For 13 crystals that contain nickel I computed the density and maximum atomic spin moment with r2SCAN+rVV10 in the unnamed plane-wave code. The table gives the results.

| crystal | density (g/cm³) | max. spin moment of an atom (μB) |
|---|---|---|
| FeNiPt2 (P4/mmm) | 15.7 | 3.49 |
| Ni2Rh7 (P-31m) | 11.8 | 0.91 |
| MnFe3Ni2Pt2 (Pmmm) | 11.8 | 3.73 |
| NiRuGe (P4/nmm) | 9.9 | 1.16 |
| GaNi3 (Cu3Au type) | 9.3 | 0.35 |
| Co7Ni2 (P-31m) | 9.3 | 2.00 |
| Fe7Ni (Fm-3m) | 7.9 | 2.91 |
| NiAuF6 (R-3) | 6.4 | 1.75 |
| Mn6AlNi (Pm-3) | 6.1 | 3.65 |
| Ni3SO6 (R3) | 5.6 | 1.63 |
| TiZn2Ni2SiO8 (Imm2) | 5.4 | 1.63 |
| In2NiF4 (I4/mmm) | 5.4 | 1.72 |
| ZrNiF6 (Fm-3m) | 3.5 | 1.74 |

Across these crystals, the maximum atomic spin moment shows no clear dependence on the density. The 3 crystals that contain iron have a mean density of 11.8 g/cm³, the others one of 7.3 g/cm³. Of all entries, FeNiPt2 shows the highest density, at 15.7 g/cm³, while the lowest density belongs to ZrNiF6, at 3.5 g/cm³.